Distance to the site's neighbours and change in volume per atom across point defects in crystals that contain silicon

The table lists distance to the site's neighbours and change in volume per atom for 9 point defects in crystals that contain silicon. All values were calculated with revPBE in GPAW.

| crystal | crystal structure | defect | mean distance to neighbours (Å) | change in volume (%) |
|---|---|---|---|---|
| PtSi | Pnma | 25% Al | 2.656 | 0.52 |
| TiSiGe | P2 | 25% Sc | 2.965 | 3.77 |
| NiSi2 | fluorite | As-doped, cell of 24 atoms | 2.440 | 1.85 |
| Si5Ge3 | P3m1 | Al-doped, cell of 32 atoms | 2.457 | 0.30 |
| Si3Ge | P3 | As-doped, cell of 36 atoms | 2.492 | 0.05 |
| Si3SnC4 | P-43m | Al-doped, cell of 32 atoms | 2.007 | -1.77 |
| Si2GeC | P3m1 | 6.25% Ga | 2.190 | 0.52 |
| Si | diamond | B-doped, cell of 32 atoms | 2.087 | -2.93 |
| V3Si | Pm-3n | 25% As | 2.679 | 0.55 |

- The largest change in volume per atom in the table belongs to TiSiGe with 25% Sc. The smallest belongs to B-doped Si.
- Compare distance to the site's neighbours and change in volume per atom. In most cases, the crystal with the larger distance to the site's neighbours also has the larger change in volume per atom.
- The tendency does not hold for PtSi with 25% Al and As-doped NiSi2. The distance to the site's neighbours is 2.656 Å for PtSi with 25% Al and 2.440 Å for As-doped NiSi2. The change in volume per atom is 0.52 % for PtSi with 25% Al and 1.85 % for As-doped NiSi2, so smaller for PtSi with 25% Al.
- As-doped Si3Ge and Si2GeC with 6.25% Ga are another exception. The distance to the site's neighbours of As-doped Si3Ge is larger, 2.492 Å against 2.190 Å. Yet its change in volume per atom is smaller: 0.05 % against 0.52 %.